Table of density and mean nearest-neighbour distance for crystals that contain boron

For 8 crystals that contain boron, the table gives the density and mean nearest-neighbour distance as calculated with r2SCAN using VASP. No calculation is needed for the mean atomic mass, which the formula fixes.

```json
[
  {"crystal": "Ta4BC", "structure": "I422", "density (g/cm³)": 15.6, "mean nearest-neighbour distance (Å)": 2.44, "mean atomic mass (u)": 124.44},
  {"crystal": "AlBN2", "structure": "P3m1", "density (g/cm³)": 3.3, "mean nearest-neighbour distance (Å)": 1.64, "mean atomic mass (u)": 16.45},
  {"crystal": "B3SbN2", "structure": "P3m1", "density (g/cm³)": 4.9, "mean nearest-neighbour distance (Å)": 1.70, "mean atomic mass (u)": 30.37},
  {"crystal": "Ga3InB", "structure": "Pm-3m", "density (g/cm³)": 6.2, "mean nearest-neighbour distance (Å)": 2.42, "mean atomic mass (u)": 66.96},
  {"crystal": "Nb5B6", "structure": "Cmmm", "density (g/cm³)": 7.4, "mean nearest-neighbour distance (Å)": 2.10, "mean atomic mass (u)": 48.13},
  {"crystal": "Al2BP3", "structure": "I-4m2", "density (g/cm³)": 2.5, "mean nearest-neighbour distance (Å)": 2.21, "mean atomic mass (u)": 26.28},
  {"crystal": "AlBN2", "structure": "P-4m2", "density (g/cm³)": 3.4, "mean nearest-neighbour distance (Å)": 1.70, "mean atomic mass (u)": 16.45},
  {"crystal": "LaYB4C4", "structure": "P4/m", "density (g/cm³)": 4.8, "mean nearest-neighbour distance (Å)": 1.78, "mean atomic mass (u)": 31.91}
]
```

At 2.44 Å, the mean nearest-neighbour distance of Ta4BC is the largest in the table. That of AlBN2 (P3m1), at 1.64 Å, is the smallest. As a rule, the mean nearest-neighbour distance is larger where the mean atomic mass is higher, with some exceptions. Compared with Al2BP3, LaYB4C4 has the higher mean atomic mass (31.91 u against 26.28 u) and still the smaller mean nearest-neighbour distance (1.78 Å against 2.21 Å).